Formation energy and lattice parameter a of crystals with the half-Heusler structure

We used GPAW with WC to calculate the formation energy and lattice parameter a of 8 crystals with the half-Heusler structure, and the table summarizes what came out.

<table>
<tr><th>crystal</th><th>formation energy (eV/atom)</th><th>a (Å)</th></tr>
<tr><td>LuAuSn</td><td>-0.8535</td><td>6.5678</td></tr>
<tr><td>ZrCoP</td><td>-1.0700</td><td>5.6470</td></tr>
<tr><td>ZrCoAs</td><td>-0.9429</td><td>5.7773</td></tr>
<tr><td>ZnAgN</td><td>0.7597</td><td>5.4028</td></tr>
<tr><td>NbRhGe</td><td>-0.5941</td><td>5.9199</td></tr>
<tr><td>ScPdAs</td><td>-1.0683</td><td>6.0653</td></tr>
<tr><td>ZrCoSb</td><td>-0.8350</td><td>6.0259</td></tr>
<tr><td>ZrCoBi</td><td>-0.5226</td><td>6.1457</td></tr>
</table>

No consistent trend links the formation energy to the lattice parameter a in these data. Each step down the group increases the formation energy, as the series ZrCoP -1.0700 eV/atom, ZrCoAs -0.9429 eV/atom, ZrCoSb -0.8350 eV/atom, ZrCoBi -0.5226 eV/atom shows. At one end of the range sits ZnAgN, whose formation energy is 0.7597 eV/atom, and at the other end sits ZrCoP, with -1.0700 eV/atom.